This table covers 13 silicon-doped crystals that contain arsenic. Their distance to the site's neighbours, change in volume per atom and substitution energy were calculated in VASP at the r2SCAN level.

```
crystal,crystal structure,defect,mean distance to neighbours (Å),change in volume (%),substitution energy (eV)
B12AsP,R3m,"Si-doped, cell of 56 atoms",2.008,2.038,4.1
Rb3As,P6_3/mmc,"Si-doped, cell of 24 atoms",3.827,1.879,2.9
Al6AsP5,Cm,"Si-doped, cell of 36 atoms",2.426,0.785,3.0
YAs,rock salt,"Si-doped, cell of 32 atoms",2.903,0.042,2.7
AlGa2SbAs2,P3m1,"Si-doped, cell of 24 atoms",2.415,-0.337,1.7
GaAlAs2,P2/m,"Si-doped, cell of 32 atoms",2.412,-0.344,1.3
Al5As3P2,R3m,"Si-doped, cell of 30 atoms",2.365,-0.632,2.2
Al5InSb3As3,P3m1,"Si-doped, cell of 48 atoms",2.428,-0.813,1.6
CuAsS,Pnma,"Si-doped, cell of 24 atoms",2.332,-1.009,-0.2
Ti4AlAsC2,P-6m2,"Si-doped, cell of 32 atoms",2.972,-1.027,-0.3
Ag3AsS4,P-43m,"Si-doped, cell of 32 atoms",2.134,-1.233,-2.0
Ga2SbAs,P3m1,"Si-doped, cell of 36 atoms",2.394,-2.110,0.6
Al3Ga3Sb4As2,Cm,"Si-doped, cell of 24 atoms",2.431,-2.327,1.0
```

- On the whole, entries whose change in volume per atom is larger also show a higher substitution energy.
- Compare Si-doped Ti4AlAsC2 and Si-doped Al3Ga3Sb4As2: Si-doped Ti4AlAsC2 has the larger change in volume per atom, −1.027 % against −2.327 %, yet its substitution energy of −0.3 eV is lower than the 1.0 eV found for Si-doped Al3Ga3Sb4As2.
- The 3 crystals that contain phosphorus have a mean change in volume per atom of 0.730 %, the others −0.728 %.

For the defect energies, atoms are exchanged with the pure elements, and every defect is neutral.